Scope: 16 crystals that contain silicon. Quantities: mean nearest-neighbour distance and formation energy. All were calculated with MACE-MPA-0 in MACE 0.3.16.

```
crystal              mean nearest-neighbour distance (Å)  formation energy (eV/atom)
Zr2HfSiO8 (I-4m2)                                  1.855                     -3.2603
ZrSiGe2O8 (C2/m)                                   1.865                     -2.3773
HfCo2MoSi2 (Pmn2_1)                                2.394                     -0.6981
ZrHfSiSnSe8 (Pmmm)                                 2.603                     -0.6200
Pd2SiGe (Cm)                                       2.487                     -0.4959
NbSi2 (I4/mmm)                                     2.687                     -0.4653
Ni4Pd4Si5Ge3 (Pm)                                  2.367                     -0.4528
Co2IrRuSi8 (Cmmm)                                  2.353                     -0.4332
Pt5Ru2Si2Ge2 (P3m1)                                2.498                     -0.3105
Ga4SiGeS2 (I-4)                                    2.406                     -0.2695
CdAu2SiSe4 (I-4)                                   2.454                     -0.2509
Si3Ge4Sn (Pmm2)                                    2.441                      0.0585
ZrSiC2 (R3m)                                       1.980                      0.1395
Si7Ge7SnC (R3m)                                    2.283                      0.1422
Si7Pb (Pm)                                         2.403                      0.1589
Si7Sn (R3)                                         2.392                      0.1857
```

The formation energy does not follow the mean nearest-neighbour distance in any clear way in this set. Grouped by whether they contain zirconium: mean formation energy is -1.5295 eV/atom for the 4 that do and -0.2359 eV/atom for those that do not. Si7Sn has the highest formation energy in the table, at 0.1857 eV/atom. Zr2HfSiO8 has the lowest, at -3.2603 eV/atom.